In the table that follows, 9 crystals of space group I4/mmm are listed together with their volume per atom and maximum atomic spin moment. These values were not measured but calculated, with PBE+U in VASP 6.6.1. The mean atomic mass was derived from the formula of each crystal rather than from the calculations.

<table>
<tr><th>crystal</th><th>volume per atom (Å³)</th><th>max. spin moment of an atom (μB)</th><th>mean atomic mass (u)</th></tr>
<tr><td>Ba2NbMnO6</td><td>13.9</td><td>3.81</td><td>51.8</td></tr>
<tr><td>K3Mn2F7</td><td>16.5</td><td>4.65</td><td>30.0</td></tr>
<tr><td>Ba2ZrVO6</td><td>13.9</td><td>0.99</td><td>51.3</td></tr>
<tr><td>Mg6VO8</td><td>10.2</td><td>0.98</td><td>21.7</td></tr>
<tr><td>La4Fe2NiO10</td><td>13.1</td><td>4.29</td><td>52.1</td></tr>
<tr><td>Eu6Zr2Hf3S16</td><td>25.0</td><td>6.74</td><td>79.4</td></tr>
<tr><td>Ba3Cr2O6</td><td>15.9</td><td>2.92</td><td>55.6</td></tr>
<tr><td>Sr5Cr3O10</td><td>13.9</td><td>3.50</td><td>41.9</td></tr>
<tr><td>Gd6Al23B</td><td>19.0</td><td>6.93</td><td>52.5</td></tr>
</table>

The largest maximum atomic spin moment in the table was that of Gd6Al23B, 6.93 μB, and the smallest was that of Mg6VO8, 0.98 μB. As a tendency, the maximum atomic spin moment increased along with the volume per atom across the table. An exception was found in Ba3Cr2O6 and La4Fe2NiO10. Although the volume per atom was larger for Ba3Cr2O6 (15.9 Å³) than for La4Fe2NiO10 (13.1 Å³), the maximum atomic spin moment of Ba3Cr2O6 was smaller: 2.92 μB against 4.29 μB.